The following table reports calculated values of the maximum atomic spin moment, mean nearest-neighbour distance and density for 14 crystals of three elements, obtained at the PBEsol level in GPAW. The column of mean atomic masses derives from the formulas and not from the calculations.

```
crystal   structure  mean atomic mass (u)  max. spin moment of an atom (μB)  mean nearest-neighbour distance (Å)  density (g/cm³)
Mn2PdPt       F-43m                   103                             3.480                                2.650            11.93
CrHg2Ge2       Imm2                   120                             3.384                                2.645             9.35
ScVCu2       P4/mmm                    56                             1.186                                2.616             6.33
VGe2Pb       P4/mmm                   101                             1.444                                2.597             7.28
TaMn3Zn4       Cmmm                    76                             2.865                                2.588             9.37
Li2CrSe2      P-4m2                    45                             3.314                                2.530             3.60
AlFeRe2        Pmmm                   114                             0.885                                2.522            14.12
KCo2Se2      I4/mmm                    63                             0.793                                2.517             5.53
Fe2NiCu2       Immm                    59                             2.490                                2.470             8.82
MnGaFe     P6_3/mmc                    60                             2.282                                2.419             8.15
Fe2NiSi       F-43m                    50                             2.477                                2.419             7.56
TiCo3C        Pm-3m                    47                             0.220                                2.014             7.63
VFeO3           R32                    31                             3.387                                1.951             5.26
MnWO4          P2/c                    50                             4.204                                1.889             7.44
```

In most of these crystals a larger mean nearest-neighbour distance is matched by a higher mean atomic mass, although this holds as a tendency rather than a rule. One departure from the trend concerns Li2CrSe2 and MnGaFe. Although the mean nearest-neighbour distance of Li2CrSe2 is larger, at 2.530 Å compared with 2.419 Å, its mean atomic mass is lower, 45 u against 60 u. The comparison of ScVCu2 with AlFeRe2 also breaks the pattern: with 2.616 Å against 2.522 Å, ScVCu2 has the larger mean nearest-neighbour distance of the two, while its mean atomic mass (56 u) is lower than that of AlFeRe2 (114 u). MnWO4 has the smallest mean nearest-neighbour distance in the table, 1.889 Å, whereas that of Mn2PdPt, 2.650 Å, is the largest. A similar mean nearest-neighbour distance does not guarantee a similar mean atomic mass: AlFeRe2 and KCo2Se2, with 2.522 Å and 2.517 Å, have mean atomic masses of 114 u and 63 u.